## Densities of states near the Fermi level calculated for crystals of space group Pmm2

We consider 8 crystals of space group Pmm2. Their densities of states near the Fermi level were calculated at the PBEsol level with VASP 6.6.1 and are listed in the table. Relaxation of the crystal structures had been carried out earlier, with PBE. Unlike the other columns, the mean atomic mass is fixed by the formula and was not calculated.

```
crystal   mean atomic mass (u)  DOS within 0.2 eV of the Fermi level (states/eV per atom)
Ni2SiGe                     55                                                       0.47
ScTi2V                      48                                                       1.29
Ti2NbAl5                    40                                                       0.51
AlAg6As                     94                                                       0.28
SnC7                        25                                                       0.07
Pt2SiGe                    123                                                       0.54
CuPd5Sn2                   104                                                       0.40
Pd2SiGe                     78                                                       0.42
```

The values of the density of states near the Fermi level span a range between SnC7, at 0.07 states/eV per atom, and ScTi2V, at 1.29 states/eV per atom. For these crystals, knowing the mean atomic mass says little about the density of states near the Fermi level. In the series Ni2SiGe 0.47 states/eV per atom, Pd2SiGe 0.42 states/eV per atom, Pt2SiGe 0.54 states/eV per atom, only one element changes, moving down a group of the periodic table, but the density of states near the Fermi level does not change in one direction throughout.